What you see in the table are the minimum direct gap, electron affinity and ionisation energy of 11 films with (001) faces, calculated with PBE+D3 using CP2K 2026.2.

```
crystal,crystal structure,film,minimum direct gap (eV),electron affinity (eV),ionisation energy (eV)
AlNO4(001),P2_1,7.9 Å,1.6,6.63,8.28
SnO2(001),rutile,8.0 Å,0.4,6.07,6.43
GeO2(001),P4_12_12,5.4 Å,2.1,5.86,7.95
TeO2(001),P4_32_12,7.4 Å,3.0,3.74,6.68
MgCdO2(001),–,"8 Å, Cd at the surface",1.1,2.51,2.77
CaSe(001),rock salt,8.8 Å,2.4,2.44,4.88
KI(001),–,"10 Å, K at the surface",4.1,1.72,5.77
Rb2KI3(001),–,"10 Å, Rb at the surface",4.0,1.44,5.47
KF(001),rock salt,5.4 Å,5.1,0.74,5.80
Cs2KI3(001),–,"10 Å, Cs at the surface",3.5,0.74,4.19
SrCO3(001),Pnma,12.7 Å,3.8,0.59,4.40
```

The electron affinity and the minimum direct gap mostly pull in opposite directions here. Where the electron affinity is larger, the minimum direct gap is usually smaller. Not every pair fits. For KI(001) the electron affinity is 1.72 eV and for Cs2KI3(001) it is 0.74 eV, so KI(001) is ahead there. Its minimum direct gap, however, is larger: 4.1 eV for KI(001), 3.5 eV for Cs2KI3(001). The minimum direct gap is largest for KF(001) (5.1 eV) and smallest for SnO2(001) (0.4 eV).